# Crystals of space group Cmmm: formation energy, volume per atom and net spin moment per atom

This entry covers 16 crystals of space group Cmmm. Their formation energy, volume per atom and net spin moment per atom come from PBE calculations run in VASP.

| crystal | formation energy (eV/atom) | volume per atom (Å³) | net moment per atom (μB) |
|---|---|---|---|
| RuPbSe4 | 0.06 | 27.0 | 0.000 |
| CoNi2Ru | 0.12 | 11.8 | 0.813 |
| Fe2Ni | 0.01 | 11.5 | 1.909 |
| MgCo4Ni2Si6 | -0.45 | 12.0 | 0.054 |
| La5Cd11Ni6 | -0.31 | 21.9 | 0.000 |
| TaMn | 0.05 | 14.7 | 0.287 |
| HfV2MoO8 | -2.49 | 11.1 | 0.333 |
| La5Ga11Ni6 | -0.59 | 18.6 | 0.000 |
| SrCo2O3 | -1.42 | 13.4 | 0.558 |
| Co3Ru | 0.15 | 11.7 | 1.184 |
| FeCo5Pt6 | -0.11 | 13.6 | 1.215 |
| LuNiSi3 | -0.66 | 15.9 | 0.000 |
| SrMn4PbO6 | -1.54 | 14.9 | 1.269 |
| CaMg4Co | 0.06 | 22.1 | 0.077 |
| CdCo2Hg3 | 0.26 | 20.4 | 0.000 |
| CsIn9Fe2 | 0.01 | 25.5 | 0.000 |

Crystals with a larger net spin moment per atom mostly have a smaller volume per atom. It does not hold for SrMn4PbO6 and HfV2MoO8. Here the crystal with the larger net spin moment per atom, SrMn4PbO6 (1.269 μB against 0.333 μB), is also the one whose volume per atom is larger (14.9 Å³ against 11.1 Å³).